**Table of band gap and effective electron mass for crystals that contain oxygen**

17 crystals that contain oxygen. Columns: band gap and effective electron mass. Values calculated with r2SCAN, run in VASP. Geometry from a prior relaxation with PBE.

```
crystal,structure,band gap (eV),electron mass (mₑ)
Mg2Zn3O5,I-4m2,2.01,0.270
MgTiO3,I4/mcm,2.53,0.841
Si4GeSnO12,C2,4.27,0.654
GaBiO4,P3_121,1.33,0.426
ZrHfTiGeO8,I-4,3.56,2.646
Si3CO8,C2/m,3.65,0.679
Sc2TaNbO8,P2,4.06,2.007
ScTaPb2O6,Pmm2,2.95,0.349
GdScO3,P3m1,3.87,1.023
HfWO5,Pmm2,0.30,1.091
LaNbO4,Pmc2_1,3.10,1.906
Mg2Al2O5,P-1,4.00,0.409
SiGePbO6,P2,1.91,0.658
CuSbSO,R3m,0.80,0.595
BaMoGeO6,P312,1.99,0.843
Al2GaInCu4O8,P2/m,1.42,0.540
HfTiO4,R-3m,1.84,1.175
```

Si4GeSnO12 has the largest band gap in the table, 4.27 eV. HfWO5 has the smallest, 0.30 eV. In this set, effective electron mass does not follow band gap in any clear way. Band gap is almost the same for Sc2TaNbO8 and Mg2Al2O5, 4.06 eV and 4.00 eV. Effective electron mass differs clearly: 2.007 mₑ and 0.409 mₑ.

Caveat: some of these crystals exist only on paper, and calculations of this kind do not show which of them can be made.